We have now calculated the Fermi velocity, density of states near the Fermi level and formation energy for 8 crystals that contain niobium, using PBEsol in VASP, and the results are collected in the table. Unlike the other columns, the mean atomic mass comes straight from the formula rather than from the calculations.

```
crystal            mean atomic mass (u)  mean Fermi velocity (×10⁵ m/s)  DOS within 0.2 eV of the Fermi level (states/eV per atom)  formation energy (eV/atom)
NbAlSiC (R3m)                     40.00                            5.86                                                      0.282                       -0.25
TaNbGe2 (Pmm2)                   104.78                            6.30                                                      0.376                       -0.26
NbInSi2 (R3m)                     65.97                            4.58                                                      0.436                        0.07
TaNbMo2 (Imm2)                   116.44                            6.53                                                      0.584                       -0.15
TaNbMo2 (Heusler)                116.44                            8.03                                                      0.587                       -0.16
NbCu (I4_1/amd)                   78.23                            2.86                                                      1.097                        0.21
ZrNb (P2_1/m)                     92.06                            3.18                                                      1.454                        0.07
ErNb (WC type)                   130.08                            1.16                                                      3.867                        0.42
```

None of the other crystals reaches the formation energy of ErNb, which is 0.42 eV/atom, and none goes below that of TaNbGe2, which is -0.26 eV/atom. As a rough rule here, the higher the density of states near the Fermi level, the higher the formation energy.

A case that breaks the pattern is TaNbMo2 (Heusler) next to NbInSi2. Its density of states near the Fermi level is higher, 0.587 states/eV per atom compared with 0.436 states/eV per atom, and still its formation energy is lower, -0.16 eV/atom compared with 0.07 eV/atom. Averaged over the 3 crystals that contain tantalum, the formation energy is -0.19 eV/atom. The other crystals average 0.10 eV/atom.